We ran PET-OMAD-S calculations in UPET for 9 crystals with the Heusler structure, and the table shows the resulting Poisson's ratio and lattice parameter a.

| crystal | Poisson's ratio | a (Å) |
|---|---|---|
| AlGaRu2 | 0.3042 | 5.96 |
| LiAl2Ir | 0.3154 | 5.99 |
| LiCu2Ge | 0.3319 | 5.80 |
| Al2NiCu | 0.3513 | 5.81 |
| RuWSi2 | 0.3721 | 5.95 |
| Li2AgAu | 0.3744 | 6.15 |
| TaNbMo2 | 0.3805 | 6.39 |
| HfInAg2 | 0.3977 | 6.67 |
| HfAlPd2 | 0.4276 | 6.35 |

Of all entries, AlGaRu2 has the lowest Poisson's ratio and HfAlPd2 the highest, at 0.3042 and 0.4276 respectively. As a rule of thumb for this set, the higher the Poisson's ratio, the larger the lattice parameter a, with some exceptions. One exception is LiCu2Ge. Its Poisson's ratio is higher than that of AlGaRu2 (0.3319 against 0.3042), yet its lattice parameter a is smaller (5.80 Å against 5.96 Å).